## Calculated mean nearest-neighbour distance and density of crystals of space group Amm2

For 19 crystals of space group Amm2, the mean nearest-neighbour distance and density were calculated with PET-MAD-S 1.6 using UPET 0.3.1, and the results are given in the table. The mean atomic mass listed in the table is obtained from the formula alone, not from the calculations.

| crystal | mean nearest-neighbour distance (Å) | density (g/cm³) | mean atomic mass (u) |
|---|---|---|---|
| SrZrGaSb | 2.91 | 5.64 | 92.6 |
| TiAl3CuPt | 2.65 | 7.41 | 64.6 |
| MgCd2HgSe4 | 2.62 | 5.59 | 95.7 |
| Ti2NiPd3Ge3 | 2.53 | 8.44 | 76.8 |
| ZrTiSi4 | 2.53 | 4.51 | 41.9 |
| AlIn3SbP3 | 2.50 | 4.59 | 73.3 |
| AlCd2AgSe4 | 2.48 | 5.19 | 84.4 |
| Si5Sn | 2.39 | 3.21 | 43.2 |
| TaNb4C4N | 2.24 | 8.88 | 61.5 |
| Ge7C | 2.24 | 5.15 | 65.1 |
| K2TaNbO6 | 2.10 | 5.76 | 44.8 |
| ZrHf3O8 | 2.06 | 9.36 | 62.9 |
| NaNbO3 | 2.01 | 4.37 | 32.8 |
| ScVPb2O6 | 1.95 | 7.37 | 60.6 |
| Si4GeC3 | 1.95 | 3.66 | 27.6 |
| MgZn3O4 | 1.94 | 4.79 | 35.6 |
| Si3PbC4 | 1.93 | 5.77 | 42.4 |
| WMoO6 | 1.78 | 5.52 | 47.0 |
| ZrPN3 | 1.74 | 3.74 | 32.8 |

Values of the mean nearest-neighbour distance range from 1.74 Å for ZrPN3 to 2.91 Å for SrZrGaSb. In most cases, the mean atomic mass is higher where the mean nearest-neighbour distance is larger. One deviation is seen for ZrTiSi4 compared with ZrHf3O8: the mean nearest-neighbour distance is larger for ZrTiSi4 (2.53 Å) than for ZrHf3O8 (2.06 Å), whereas the mean atomic mass of ZrTiSi4 (41.9 u) is lower than that of ZrHf3O8 (62.9 u). A further exception is given by NaNbO3 and WMoO6: NaNbO3 has the larger mean nearest-neighbour distance (2.01 Å against 1.78 Å), yet its mean atomic mass of 32.8 u is lower than that of WMoO6 (47.0 u).

These calculations leave open whether every crystal listed can actually be prepared. Some of them exist only on paper.